### Results for crystals of space group P2_1/c: shear modulus, effective electron mass and density

For 6 crystals of space group P2_1/c, the shear modulus, effective electron mass and density were computed at the rVV10 level with the unnamed plane-wave code. The table gives the results.

```
crystal   shear modulus (GPa)  electron mass (mₑ)  density (g/cm³)
H4C5                     5.49               3.506             1.28
PbHCl2                   5.75               0.638             4.42
Ge2SeS                  16.21               0.326             4.49
As2TeH4C                 3.14               0.956             3.22
ZnPb2H6                  9.50               0.343             5.90
C5Br4                    4.62               1.229             3.34
```

Of all entries, Ge2SeS has the highest shear modulus, 16.21 GPa, and As2TeH4C the lowest, 3.14 GPa. The shear modulus and the effective electron mass tend to move in opposite directions. Where the shear modulus is higher, the effective electron mass is mostly smaller. Compare H4C5 and As2TeH4C: the shear modulus is 5.49 GPa for H4C5 and 3.14 GPa for As2TeH4C, while the effective electron mass is 3.506 mₑ and 0.956 mₑ. Against the tendency, the effective electron mass of H4C5 is larger. Averaged over the 3 crystals that contain carbon, the shear modulus is 4.42 GPa. The remaining crystals average 10.49 GPa.